Transverse speeds of sound of crystals of space group C2/m

Calculations with PET-OMat-S in UPET 0.3.1 give the transverse speeds of sound shown here. The set holds 13 crystals of space group C2/m. The calculations do not give the mean atomic mass. It follows directly from the formula.

\begin{tabular}{lrr}
\hline
crystal & mean atomic mass (u) & transverse speed of sound (km/s) \\
\hline
Li2CrCoO4 & 23.6 & 3.913 \\
Li2GaInO4 & 32.8 & 2.920 \\
TiNb2Al9 & 39.7 & 4.623 \\
TiNb4N5 & 49.0 & 3.984 \\
ZrNb4N5 & 53.3 & 3.679 \\
HfNb4N5 & 62.0 & 3.577 \\
Sr3Ir2S7 & 72.6 & 1.662 \\
Hf2TaNb2C5 & 78.4 & 4.025 \\
Ta5VC6 & 85.6 & 3.616 \\
CdPbS2 & 95.9 & 1.905 \\
Ru3OsSb8 & 122.3 & 2.767 \\
Hg4Te2SeS & 146.1 & 1.262 \\
Hf2Ta3 & 180.0 & 1.444 \\
\hline
\end{tabular}

Transverse speed of sound spans from 1.262 km/s for Hg4Te2SeS to 4.623 km/s for TiNb2Al9. So TiNb2Al9 has the highest transverse speed of sound and Hg4Te2SeS the lowest transverse speed of sound. Look at transverse speed of sound and mean atomic mass side by side. A higher transverse speed of sound usually comes with a lower mean atomic mass. Hf2TaNb2C5 goes against this. Its transverse speed of sound is higher than that of Li2GaInO4, 4.025 km/s against 2.920 km/s. Yet its mean atomic mass is higher: 78.4 u against 32.8 u. In the series TiNb4N5 3.984 km/s, ZrNb4N5 3.679 km/s, HfNb4N5 3.577 km/s, only one element is replaced, down the same group. The transverse speed of sound drops step by step.